# Volume per atom and density for elemental crystals

The table lists the volume per atom and density of 15 elemental crystals, calculated with BLYP in the unnamed code.

```json
[
  {"crystal": "V", "structure": "hcp", "volume per atom (Å³)": 14.3, "density (g/cm³)": 5.92},
  {"crystal": "Sc", "structure": "P6_3/mmc", "volume per atom (Å³)": 25.1, "density (g/cm³)": 2.98},
  {"crystal": "Na", "structure": "fcc", "volume per atom (Å³)": 37.4, "density (g/cm³)": 1.02},
  {"crystal": "As", "structure": "bcc", "volume per atom (Å³)": 21.1, "density (g/cm³)": 5.90},
  {"crystal": "Ca", "structure": "Pm-3n", "volume per atom (Å³)": 43.1, "density (g/cm³)": 1.55},
  {"crystal": "K", "structure": "Cmcm", "volume per atom (Å³)": 77.1, "density (g/cm³)": 0.84},
  {"crystal": "Pb", "structure": "Pm-3m", "volume per atom (Å³)": 37.4, "density (g/cm³)": 9.20},
  {"crystal": "Fe", "structure": "bcc", "volume per atom (Å³)": 11.8, "density (g/cm³)": 7.86},
  {"crystal": "Bi", "structure": "Pm-3n", "volume per atom (Å³)": 35.3, "density (g/cm³)": 9.82},
  {"crystal": "Rb", "structure": "I4/mmm", "volume per atom (Å³)": 95.4, "density (g/cm³)": 1.49},
  {"crystal": "Ti", "structure": "fcc", "volume per atom (Å³)": 17.8, "density (g/cm³)": 4.46},
  {"crystal": "Ge", "structure": "P4_32_12", "volume per atom (Å³)": 23.6, "density (g/cm³)": 5.11},
  {"crystal": "Cs", "structure": "Pm-3n", "volume per atom (Å³)": 126.7, "density (g/cm³)": 1.74},
  {"crystal": "Tc", "structure": "fcc", "volume per atom (Å³)": 15.1, "density (g/cm³)": 10.65},
  {"crystal": "Al", "structure": "Pm-3m", "volume per atom (Å³)": 21.7, "density (g/cm³)": 2.07}
]
```

K sits at the bottom in density with 0.84 g/cm³. Tc sits at the top with 10.65 g/cm³. Where the volume per atom is larger, the density is usually lower. Pb has a larger volume per atom than Ti (37.4 Å³ against 17.8 Å³). Its density is nevertheless higher: 9.20 g/cm³ against 4.46 g/cm³. Pb takes more room per atom than Ti and is still denser. Its atoms average 207.2 u, those of Ti 47.9 u, and this settles it.